**Electron affinity, ionisation energy and band gap of films that contain antimony**

Using PBE in CP2K 2026.2, we obtained the electron affinity, ionisation energy and band gap of 18 films that contain antimony. The table shows them. We used structures relaxed with PBEsol.

| crystal | crystal structure | film | electron affinity (eV) | ionisation energy (eV) | band gap (eV) |
|---|---|---|---|---|---|
| SrCuSb(11-20) | P6_3/mmc | 6.7 Å | 3.513 | 3.8 | 0.3 |
| SrAl2InSb(11-20) | P3m1 | 4.5 Å | 3.416 | 4.0 | 0.5 |
| Sn2Sb2Te4Se(010) | Cm | 6.1 Å | 3.737 | 4.2 | 0.5 |
| Ga3Sb2As(100) | I-4m2 | 10.6 Å | 4.062 | 4.5 | 0.4 |
| InSb(110) | zinc blende | 9.2 Å | 3.770 | 4.5 | 0.7 |
| Ga5SbAs2P2(100) | I-4m2 | 4.0 Å | 3.829 | 4.6 | 0.8 |
| AlGaInSb3(100) | Imm2 | 8.9 Å | 3.961 | 4.6 | 0.7 |
| In3Sb2As(11-20) | P3m1 | 9.0 Å | 3.898 | 4.7 | 0.8 |
| Ga4InSb5(11-20) | R3m | 4.4 Å | 3.837 | 4.8 | 1.0 |
| CdSnSb2(11-20) | R3m | 4.6 Å | 4.175 | 4.9 | 0.7 |
| Sc2Sb2Te5Se(010) | Cm | 4.0 Å | 3.989 | 4.9 | 0.9 |
| Al3Ga2Sb2As3(11-20) | R3m | 8.3 Å | 4.102 | 4.9 | 0.8 |
| LaSbO4(010) | Pbcn | 19.4 Å | 2.465 | 5.1 | 2.6 |
| AlSb(110) | zinc blende | 4.4 Å | 3.736 | 5.1 | 1.4 |
| AlIn2SbAs2(11-20) | P3m1 | 4.3 Å | 3.615 | 5.2 | 1.5 |
| In2SbP(11-20) | P3m1 | 4.4 Å | 3.612 | 5.2 | 1.6 |
| Sc5Al5In10Sb4N16(010) | – | 8 Å, Sb at the surface | 4.396 | 5.3 | 0.9 |
| Al4GaSb2P3(11-20) | R3m | 4.1 Å | 3.888 | 5.6 | 1.7 |

In most cases, a larger band gap goes with a higher ionisation energy. Compare LaSbO4(010) with Sc5Al5In10Sb4N16(010). The band gap of LaSbO4(010) is larger, at 2.6 eV against 0.9 eV. But its ionisation energy is lower, at 5.1 eV against 5.3 eV.